# Mean nearest-neighbour distance, bulk modulus and Young's modulus of crystals of space group C2/m

Listed below are 11 crystals of space group C2/m together with their mean nearest-neighbour distance, bulk modulus and Young's modulus. These quantities were computed at the PET-OMat-S level, and UPET was used for all calculations.

```
crystal    mean nearest-neighbour distance (Å)  bulk modulus (GPa)  Young's modulus (GPa)
Ti5VN6                                  2.0933               271.7                 383.45
Zr2HfMoN4                               2.2153               254.0                 302.07
Ni4Pt3                                  2.5258               213.4                 208.48
Co2IrRu                                 2.5774               207.9                 351.37
Mn2Fe2Co                                2.4165               176.9                 203.78
Zn2Ni3Pt                                2.5576               168.3                 155.55
Zn2Cu5                                  2.5608               124.1                 106.54
NaNiO2                                  2.0291                98.3                 167.24
Mg6Te5Se                                2.8811                48.9                  79.92
LiNiAgTe2                               2.6756                39.9                  30.44
ZrWSn2Se8                               2.6300                28.6                  43.03
```

The mean nearest-neighbour distance ranges from 2.0291 Å for NaNiO2 to 2.8811 Å for Mg6Te5Se. A larger mean nearest-neighbour distance is generally accompanied by a lower Young's modulus, although the trend is not strict. An exception is found for Co2IrRu and NaNiO2. The mean nearest-neighbour distance of Co2IrRu is larger (2.5774 Å against 2.0291 Å), yet its Young's modulus is higher (351.37 GPa against 167.24 GPa). The mean nearest-neighbour distance of Co2IrRu and Zn2Ni3Pt is almost the same (2.5774 Å and 2.5576 Å), but their Young's modulus differs clearly (351.37 GPa and 155.55 GPa).